This section reports calculated values of the band gap and electron affinity for 8 films that contain aluminium. All calculations were carried out in CP2K at the LDA level. Structural relaxation had been performed separately, with PBEsol, before the values reported here were computed.

| crystal | crystal structure | film | band gap (eV) | electron affinity (eV) |
|---|---|---|---|---|
| Al3In2As5(11-20) | R3m | 6.2 Å | 0.378 | 4.91 |
| AlGa3As2P2(11-20) | R3m | 7.9 Å | 1.050 | 4.29 |
| Ga3AlN4(11-20) | P3m1 | 7.9 Å | 1.904 | 4.18 |
| AlGa2SbAs2(11-20) | P3m1 | 8.3 Å | 0.817 | 4.17 |
| AlIn2As3(100) | Imm2 | 8.4 Å | 1.115 | 4.03 |
| Al4C3(11-20) | R-3m | 8.3 Å | 0.941 | 3.93 |
| KTi2AlO6(110) | Amm2 | 6.4 Å | 0.486 | 3.59 |
| KAlTe2(101) | I4/mcm | 8.0 Å | 1.882 | 3.03 |

For the crystals considered here, the band gap and the electron affinity vary largely independently of each other.